For 10 arsenic-doped crystals, change in volume per atom, distance to the site's neighbours and maximum gap near the Fermi level were computed with the unnamed code at the r2SCAN+D3(BJ) level and are collected below.

<table>
<tr><th>crystal</th><th>crystal structure</th><th>defect</th><th>change in volume (%)</th><th>mean distance to neighbours (Å)</th><th>max. gap near the Fermi level (eV)</th></tr>
<tr><td>Sb2TeSe2</td><td>R3m</td><td>As-doped, cell of 35 atoms</td><td>-0.88</td><td>2.9067</td><td>0.5</td></tr>
<tr><td>InTe</td><td>R3m</td><td>As-doped, cell of 28 atoms</td><td>-2.31</td><td>2.6150</td><td>0.5</td></tr>
<tr><td>WMoSe2S2</td><td>P3m1</td><td>As-doped, cell of 48 atoms</td><td>-0.43</td><td>2.5359</td><td>0.6</td></tr>
<tr><td>Bi2Te3</td><td>R-3m</td><td>As-doped, cell of 35 atoms</td><td>-2.11</td><td>2.8171</td><td>0.6</td></tr>
<tr><td>GaP</td><td>zinc blende</td><td>As-doped, cell of 32 atoms</td><td>1.40</td><td>2.5040</td><td>0.6</td></tr>
<tr><td>W2Mo3Se7S3</td><td>Cm</td><td>As-doped, cell of 30 atoms</td><td>-0.65</td><td>2.5299</td><td>0.8</td></tr>
<tr><td>Ga8Se5S3</td><td>P3m1</td><td>As-doped, cell of 48 atoms</td><td>-0.01</td><td>2.4010</td><td>0.9</td></tr>
<tr><td>AgBiP2Se6</td><td>R-3</td><td>As-doped, cell of 40 atoms</td><td>-0.18</td><td>2.2709</td><td>1.1</td></tr>
<tr><td>ZnS</td><td>R3m</td><td>As-doped, cell of 30 atoms</td><td>0.88</td><td>2.3811</td><td>2.3</td></tr>
<tr><td>C</td><td>P6_3/mmc</td><td>As-doped, cell of 72 atoms</td><td>2.57</td><td>1.7695</td><td>3.2</td></tr>
</table>

Distances to the site's neighbours range from 1.7695 Å for As-doped C to 2.9067 Å for As-doped Sb2TeSe2. The data show a tendency for distance to the site's neighbours to be smaller where maximum gap near the Fermi level is larger. This does not hold for As-doped Bi2Te3 and As-doped InTe: As-doped Bi2Te3 has the larger maximum gap near the Fermi level (0.6 eV against 0.5 eV), but its distance to the site's neighbours is larger (2.8171 Å against 2.6150 Å). Among the 3 crystals that contain tellurium, the mean distance to the site's neighbours is 2.7796 Å. For all others it is 2.3418 Å.